### Computed Fermi velocity and density of states near the Fermi level for selected crystals that contain silicon

The values in the table were not taken from experiment but calculated with WC in FLEUR MaX-R8.1: they gave the Fermi velocity and density of states near the Fermi level of 6 crystals that contain silicon. The calculations started from structures that had been relaxed with r2SCAN.

```json
[
  {"crystal": "ThSi", "structure": "CsCl type", "mean Fermi velocity (×10⁵ m/s)": 3.626, "DOS within 0.2 eV of the Fermi level (states/eV per atom)": 1.49},
  {"crystal": "W2SiGe", "structure": "Cmmm", "mean Fermi velocity (×10⁵ m/s)": 6.524, "DOS within 0.2 eV of the Fermi level (states/eV per atom)": 0.68},
  {"crystal": "Ti2SiN", "structure": "R-3m", "mean Fermi velocity (×10⁵ m/s)": 4.053, "DOS within 0.2 eV of the Fermi level (states/eV per atom)": 0.66},
  {"crystal": "WMoSiC", "structure": "Pmm2", "mean Fermi velocity (×10⁵ m/s)": 3.852, "DOS within 0.2 eV of the Fermi level (states/eV per atom)": 0.47},
  {"crystal": "SiSn", "structure": "I-4m2", "mean Fermi velocity (×10⁵ m/s)": 12.198, "DOS within 0.2 eV of the Fermi level (states/eV per atom)": 0.41},
  {"crystal": "ThSi", "structure": "P6_3/mmc", "mean Fermi velocity (×10⁵ m/s)": 2.688, "DOS within 0.2 eV of the Fermi level (states/eV per atom)": 0.35}
]
```

The density of states near the Fermi level did not follow the Fermi velocity in any clear way here. At one end of the range stood ThSi (CsCl type), with a density of states near the Fermi level of 1.49 states/eV per atom, the highest density of states near the Fermi level in the table. At the other end stood ThSi (P6_3/mmc), with 0.35 states/eV per atom.